# Films with (110) faces, computed band gap, electron affinity and ionisation energy

Listed here are 11 films with (110) faces together with their band gap, electron affinity and ionisation energy, each calculated with PBE in the unnamed code.

```
crystal,crystal structure,film,band gap (eV),electron affinity (eV),ionisation energy (eV)
BeS(110),zinc blende,12.1 Å,2.72,3.77,6.49
RbKCl2(110),P4/mmm,19.7 Å,4.77,1.29,6.06
ZnSe(110),zinc blende,14.2 Å,1.58,4.10,5.68
InP(110),zinc blende,12.6 Å,1.00,4.20,5.20
SiC(110),zinc blende,"13.9 Å, H-capped",1.68,3.39,5.07
GeSn(110),zinc blende,"6.6 Å, H-capped",0.84,3.83,4.67
InSb(110),–,"12 Å, Sb at the surface",0.51,4.02,4.53
Li5Zn7Ag2P7(110),–,"14 Å, Ag at the surface",0.58,3.95,4.53
Ge(110),diamond,"14.3 Å, H-capped",0.40,3.92,4.32
K2MgMnF6(110),C2/m,9.3 Å,2.20,1.43,3.63
NbN(110),I4_1md,13.4 Å,0.37,2.62,2.98
```

The band gap ranges from 0.37 eV for NbN(110) to 4.77 eV for RbKCl2(110). A higher ionisation energy generally goes together with a larger band gap in this table. Comparing GeSn(110) with K2MgMnF6(110) gives a counterexample. The ionisation energy is higher for GeSn(110) (4.67 eV against 3.63 eV), while the band gap is smaller (0.84 eV against 2.20 eV).